Here we look at 8 crystals of space group Imm2 that contain phosphorus. Their band gap, volume per atom and density of states near the Fermi level, as listed below, are results of calculations with r2SCAN, performed in VASP.

| crystal | band gap (eV) | volume per atom (Å³) | DOS within 0.2 eV of the Fermi level (states/eV per atom) |
|---|---|---|---|
| Ta2AsP | 0.00 | 16.56 | 0.124 |
| TaNb3P4 | 0.00 | 15.94 | 0.185 |
| TiMoP2 | 0.00 | 14.75 | 0.203 |
| NiSi2P3 | 0.00 | 17.08 | 0.220 |
| GaSb2AsP2 | 0.00 | 26.32 | 0.262 |
| Al3Sb2As4P | 0.00 | 26.27 | 0.338 |
| BiP3Te4Se2 | 0.00 | 25.95 | 0.459 |
| TiVP2 | 0.00 | 14.41 | 0.557 |

The volume per atom ranges from 14.41 Å³ for TiVP2 to 26.32 Å³ for GaSb2AsP2. If we compare volume per atom and density of states near the Fermi level, no consistent pattern emerges in this set. The crystals GaSb2AsP2 and BiP3Te4Se2 agree closely in volume per atom (26.32 Å³ against 25.95 Å³) but differ markedly in density of states near the Fermi level (0.262 states/eV per atom against 0.459 states/eV per atom).